# Table: density of states near the Fermi level and maximum atomic spin moment of point defects in crystals that contain cobalt

This table collects calculated density of states near the Fermi level and maximum atomic spin moment for 6 point defects in crystals that contain cobalt. The calculations used PBEsol and were carried out in the unnamed plane-wave code.

| crystal | crystal structure | defect | DOS within 0.4 eV of the Fermi level (states/eV per atom) | max. spin moment of an atom (μB) |
|---|---|---|---|---|
| In2CoAu2 | P3m1 | Cu-doped, cell of 30 atoms | 0.772 | 1.05 |
| Co | hcp | middle pair of Sb dopants, cell of 36 atoms | 0.979 | 1.64 |
| FeCo5 | P-6m2 | 5% Ni | 1.154 | 2.17 |
| FeCo3 | P-6m2 | Pt-doped, cell of 36 atoms | 1.160 | 2.19 |
| Fe2Co3Ni3 | Pmmm | Cu-doped, cell of 32 atoms | 0.878 | 2.65 |
| CoNiPt2 | Cmmm | 12.5% Fe | 1.252 | 2.99 |

CoNiPt2 with 12.5% Fe shows the largest maximum atomic spin moment in the table (2.99 μB). The smallest maximum atomic spin moment belongs to Cu-doped In2CoAu2 (1.05 μB). The density of states near the Fermi level mostly increases along with the maximum atomic spin moment, with some exceptions. Cu-doped Fe2Co3Ni3 is an exception to this: its maximum atomic spin moment is larger than that of FeCo5 with 5% Ni (2.65 μB against 2.17 μB), yet its density of states near the Fermi level is lower (0.878 states/eV per atom against 1.154 states/eV per atom).